**Calculated transverse speed of sound, density and elastic constant C33 for crystals of space group I-42d**

This data set contains 10 crystals of space group I-42d. For each, MACE 0.3.16 with MACE-MPA-0 provides the calculated transverse speed of sound, density and elastic constant C33.

```
crystal	transverse speed of sound (km/s)	density (g/cm³)	C33 (GPa)
BePbN2	2.9	8.4	200.86
Si2PbN4	3.0	6.2	169.04
GeSe2	1.6	4.4	31.77
Ga2SiSe	2.3	4.3	72.18
MgGeAs2	2.2	4.0	59.55
AlAgS2	2.2	3.8	65.80
GeO2	2.4	3.4	51.64
MgTiN2	4.2	3.3	170.73
GeS2	2.2	3.0	41.90
Al2CS	4.6	2.7	160.63
```

At 8.4 g/cm³, the density of BePbN2 is the highest in the table. Al2CS sits at the other end with 2.7 g/cm³. We see no clear link between the elastic constant C33 and the density across this table. The mean density is 6.0 g/cm³ among the 3 crystals that contain nitrogen and 3.7 g/cm³ among the others.